### Maximum atomic spin moment, maximum gap near the Fermi level and substitution energy for a set of point defects in crystals that contain tin

In GPAW, we ran PBEsol calculations on 8 point defects in crystals that contain tin. The table holds the resulting maximum atomic spin moment, maximum gap near the Fermi level and substitution energy.

```
crystal	crystal structure	defect	max. spin moment of an atom (μB)	max. gap near the Fermi level (eV)	substitution energy (eV)
ZnSnO3	R32	Bi-doped, cell of 40 atoms	0.14	0.8	2.605
SnF2	P4_12_12	Sb-doped, cell of 24 atoms	0.26	2.1	2.206
SnSiO4	Cmmm	Ag-doped, cell of 24 atoms	0.31	0.8	8.757
ZnSnP2	I-42d	Nb-doped, cell of 32 atoms	0.48	0.4	0.808
TiPtSn	half-Heusler	V-doped, cell of 24 atoms	1.26	0.5	1.827
SnO2	Pa-3	Cr-doped, cell of 24 atoms	1.96	0.4	0.518
Cu2ZnSnS4	I-4	Cr-doped, cell of 32 atoms	2.04	0.3	0.071
CrCuSnS4	Imma	Hf-doped, cell of 28 atoms	2.48	0.3	-3.138
```

With 2.48 μB, the maximum atomic spin moment of Hf-doped CrCuSnS4 is the largest in this table. The maximum atomic spin moment of Bi-doped ZnSnO3, 0.14 μB, is the smallest. On the whole, the maximum gap near the Fermi level falls as the maximum atomic spin moment rises: where the maximum atomic spin moment is larger, the maximum gap near the Fermi level is mostly smaller. Sb-doped SnF2 and Bi-doped ZnSnO3 go against this tendency. The maximum atomic spin moment is 0.26 μB for Sb-doped SnF2 and 0.14 μB for Bi-doped ZnSnO3, so it is larger for Sb-doped SnF2, but the maximum gap near the Fermi level of Sb-doped SnF2 is larger: 2.1 eV compared with 0.8 eV. The defects are neutral, and their energies are given for atoms exchanged with the pure elements.